# Results for sulfur vacancies, gap between filled and empty levels and maximum shift of a host atom

The table below gives the gap between filled and empty levels and maximum shift of a host atom of 19 sulfur vacancies, all calculated with LDA in CP2K.

```
crystal	crystal structure	defect	gap between filled and empty levels (eV)	max. shift of a host atom (Å)
Hg2SO4	P2/c	S vacancy, cell of 27 atoms	0.700	1.5
TiS3	–	S vacancy (3-fold site), sheet, cell of 31 atoms	0.124	1.0
Cd4Te2SeS	Pmm2	S vacancy, cell of 31 atoms	1.030	0.8
Cd4SeS3	P3m1	S vacancy (site 3 of 3), cell of 31 atoms	1.021	0.8
CdS	wurtzite	S vacancy, cell of 35 atoms	1.535	0.6
Sn4SeS7	Cm	S vacancy (site 3 of 7), cell of 23 atoms	0.312	0.6
Sn2SeS3	P3m1	S vacancy (site 1 of 3), cell of 23 atoms	0.203	0.6
Sn4Se3S5	P3m1	S vacancy (site 1 of 5), cell of 35 atoms	0.476	0.6
In2Cu2SeS3	C2	S vacancy (site 1 of 2), cell of 31 atoms	0.320	0.6
ZnS	R3m	S vacancy (site 3 of 5), cell of 39 atoms	1.718	0.6
SnSeS	I4_1md	S vacancy, cell of 23 atoms	0.000	0.5
Ge2SeS	–	S vacancy, sheet, cell of 31 atoms	0.549	0.4
GeSeS	–	S vacancy, sheet, cell of 35 atoms	0.000	0.3
SiSnS4	P-4m2	S vacancy (next to 2 Sn), cell of 23 atoms	0.000	0.2
Pb6Te2Se3S	P3m1	S vacancy, cell of 47 atoms	0.000	0.2
Sn4Te2SeS	P2/m	S vacancy, −1.5% biaxial strain in the (001) plane, cell of 31 atoms	0.000	0.1
Pb6SeS5	P-3m1	S vacancy (site 3 of 3), cell of 35 atoms	0.000	0.1
MoSeS	P-6m2	S vacancy, cell of 23 atoms	0.000	0.0
MoS2	P6_3/mmc	S vacancy, +0.75% biaxial strain in the (0001) plane, cell of 23 atoms	0.031	0.0
```

For the 3 crystals that contain cadmium, the gap between filled and empty levels averages 1.195 eV. The remaining crystals average 0.277 eV. As a tendency, a larger gap between filled and empty levels goes with a larger maximum shift of a host atom. Compare the S vacancy in CdS with the S vacancy in TiS3: gap between filled and empty levels 1.535 eV against 0.124 eV, maximum shift of a host atom 0.6 Å against 1.0 Å. The gap between filled and empty levels of the S vacancy in CdS is larger, and still its maximum shift of a host atom is smaller.